Crystals that contain magnesium: calculated band gaps

Calculated values of the band gaps for 11 crystals that contain magnesium are summarized below. The calculations used HSE06 as implemented in VASP. The crystal structures had been relaxed with PBEsol before these calculations. Unlike the other columns, the mean atomic mass is fixed by the formula and was not calculated.

| crystal | band gap (eV) | mean atomic mass (u) |
|---|---|---|
| YbMg2Sb2 (P-3m1) | 1.2 | 93.0 |
| Mg2Cd2HgSe4S (Pm) | 1.4 | 82.2 |
| MgSe (zinc blende) | 3.6 | 51.6 |
| MgZn4SeS4 (R3m) | 2.9 | 49.3 |
| Mg4TeSeS2 (Pm) | 2.7 | 46.0 |
| MgGeN2 (P2_1/c) | 3.7 | 31.2 |
| MgGeO3 (C2/c) | 4.3 | 29.0 |
| Mg2GeO4 (spinel) | 5.1 | 26.5 |
| Mg3ZnF8 (Cmmm) | 8.1 | 24.2 |
| Mg2VBO6 (R3) | 4.5 | 20.6 |
| KMgH3 (cubic perovskite) | 3.6 | 13.3 |

Crystals with a higher mean atomic mass tend to have a smaller band gap, although the trend is not strict. Compared with KMgH3, Mg2GeO4 has a higher mean atomic mass (26.5 u versus 13.3 u) but a band gap that is larger (5.1 eV versus 3.6 eV), contrary to the general tendency. The band gap ranges from 1.2 eV for YbMg2Sb2 to 8.1 eV for Mg3ZnF8.